### Computed outward shift of the neighbours and maximum shift of a host atom for point defects in crystals that contain molybdenum

Calculation setup: EAM, code LAMMPS. The table gives outward shift of the neighbours and maximum shift of a host atom for 13 point defects in crystals that contain molybdenum.

```
crystal	crystal structure	defect	mean outward shift of neighbours (Å)	max. shift of a host atom (Å)
TaWMo	I4mm	Ta vacancy, cell of 26 atoms	-0.04	0.048
Ta3WMo2	Amm2	Ta vacancy (next to 2 Mo, 4 Ta and 2 W), cell of 35 atoms	-0.06	0.078
TaMo	R-3m	Mo-on-Ta antisite (next to 2 Mo and 6 Ta), cell of 32 atoms	0.00	0.023
Ta4WMo5	P4/mmm	Mo vacancy (site 1 of 3), cell of 39 atoms	-0.10	0.097
WMo5	P4/mmm	Mo vacancy (site 2 of 3), cell of 23 atoms	-0.04	0.067
W2Mo3	C2/m	Mo vacancy (site 1 of 2), cell of 24 atoms	-0.05	0.074
WMo8	I4/mmm	W-on-Mo antisite (next to 6 Mo and 2 W), cell of 27 atoms	0.00	0.005
W7Mo	P-4m2	W-on-Mo antisite, cell of 32 atoms	0.00	0.010
TiMo8	I4/mmm	Ti-on-Mo antisite (next to 6 Mo and 2 Ti), cell of 27 atoms	0.01	0.027
TiTaMo4	Amm2	Mo vacancy (next to 4 Mo, 2 Ta and 2 Ti), cell of 35 atoms	-0.09	0.140
TaCo3Ni3Mo	Amm2	Co-on-Mo antisite, cell of 32 atoms	-0.03	0.091
W4Mo3	I4/mmm	W vacancy (next to 4 Mo and 4 W), cell of 34 atoms	-0.06	0.080
W3Mo5	Pmmm	Mo vacancy (site 2 of 4), cell of 31 atoms	-0.05	0.079
```

The largest maximum shift of a host atom in the table belongs to the Mo vacancy in TiTaMo4 (0.140 Å), the smallest to the W-on-Mo antisite in WMo8 (0.005 Å). There is an inverse tendency between maximum shift of a host atom and outward shift of the neighbours. Where the maximum shift of a host atom is larger, the outward shift of the neighbours is mostly smaller. The tendency breaks for the Co-on-Mo antisite in TaCo3Ni3Mo and the Mo vacancy in W2Mo3. Although the maximum shift of a host atom of the Co-on-Mo antisite in TaCo3Ni3Mo (0.091 Å) is larger than that of the Mo vacancy in W2Mo3 (0.074 Å), the outward shift of the neighbours of the Co-on-Mo antisite in TaCo3Ni3Mo (−0.03 Å) is larger than that of the Mo vacancy in W2Mo3 (−0.05 Å).